In VASP, with r2SCAN, the densities of states near the Fermi level were calculated for 11 crystals that contain aluminium, and the table reports the results. All calculations start from structures previously relaxed with PBEsol. Unlike the other columns, the mean atomic mass comes from the formula rather than from the calculations.

| crystal | structure | DOS within 0.2 eV of the Fermi level (states/eV per atom) | mean atomic mass (u) |
|---|---|---|---|
| Ti3Al3C4 | P3m1 | 0.468 | 27.26 |
| CaAl2 | cubic Laves | 0.405 | 31.35 |
| VAl | WC type | 0.593 | 38.96 |
| Al3Cu2 | I4/mmm | 0.321 | 41.61 |
| Al3CoCu2 | Fmm2 | 0.439 | 44.50 |
| Al4CuAg | Cmmm | 0.269 | 46.56 |
| SrAl2 | cubic Laves | 0.436 | 47.19 |
| Al4Ni3Cu2Ru | P3m1 | 0.467 | 51.22 |
| AlGa3As2N2 | Cmm2 | 0.096 | 51.75 |
| LaAlGe | I4_1md | 0.152 | 79.51 |
| Sr5AlAg4 | P4/mmm | 0.765 | 89.66 |

For these crystals, knowing the mean atomic mass says little about the density of states near the Fermi level. Nearly equal in mean atomic mass, at 51.22 u and 51.75 u, Al4Ni3Cu2Ru and AlGa3As2N2 still differ clearly in density of states near the Fermi level, at 0.467 states/eV per atom and 0.096 states/eV per atom. Among these crystals, Sr5AlAg4 has the highest density of states near the Fermi level, at 0.765 states/eV per atom, while AlGa3As2N2 has the lowest, at 0.096 states/eV per atom.